**Ionisation energy and minimum direct gap of films with (010) faces**

Each row is one of 9 films with (010) faces, with its ionisation energy and minimum direct gap as calculated with RPBE in GPAW. One thing to keep in mind is that the structures were relaxed beforehand with a different method, PBE.

```json
[
  {"crystal": "Al5GaAs4P2(010)", "crystal structure": "Cm", "film": "6.0 Å", "ionisation energy (eV)": 5.12, "minimum direct gap (eV)": 0.366},
  {"crystal": "Ge2Sn2Te3Se(010)", "crystal structure": "Cm", "film": "4.3 Å", "ionisation energy (eV)": 4.42, "minimum direct gap (eV)": 0.926},
  {"crystal": "Ge3TeSeS(010)", "crystal structure": "Cm", "film": "6.0 Å", "ionisation energy (eV)": 4.97, "minimum direct gap (eV)": 1.031},
  {"crystal": "Ga3AsP2(010)", "crystal structure": "Imm2", "film": "17.8 Å", "ionisation energy (eV)": 5.06, "minimum direct gap (eV)": 1.350},
  {"crystal": "SnSiO4(010)", "crystal structure": "Cmmm", "film": "9.8 Å", "ionisation energy (eV)": 6.84, "minimum direct gap (eV)": 1.354},
  {"crystal": "HfO2(010)", "crystal structure": "P2_1/c", "film": "5.2 Å", "ionisation energy (eV)": 3.76, "minimum direct gap (eV)": 1.817},
  {"crystal": "SiO2(010)", "crystal structure": "Cc", "film": "8.8 Å", "ionisation energy (eV)": 6.13, "minimum direct gap (eV)": 1.844},
  {"crystal": "Al2Ga2AsP3(010)", "crystal structure": "Cm", "film": "9.8 Å", "ionisation energy (eV)": 5.47, "minimum direct gap (eV)": 1.873},
  {"crystal": "ZrHfO4(010)", "crystal structure": "Pmmn", "film": "5.4 Å", "ionisation energy (eV)": 4.73, "minimum direct gap (eV)": 2.614}
]
```

If we look down the minimum direct gap column, ZrHfO4(010) has the largest minimum direct gap, 2.614 eV, while Al5GaAs4P2(010) has the smallest minimum direct gap, 0.366 eV. Here the minimum direct gap doesn't say much about the ionisation energy, and the two don't line up in any clear way.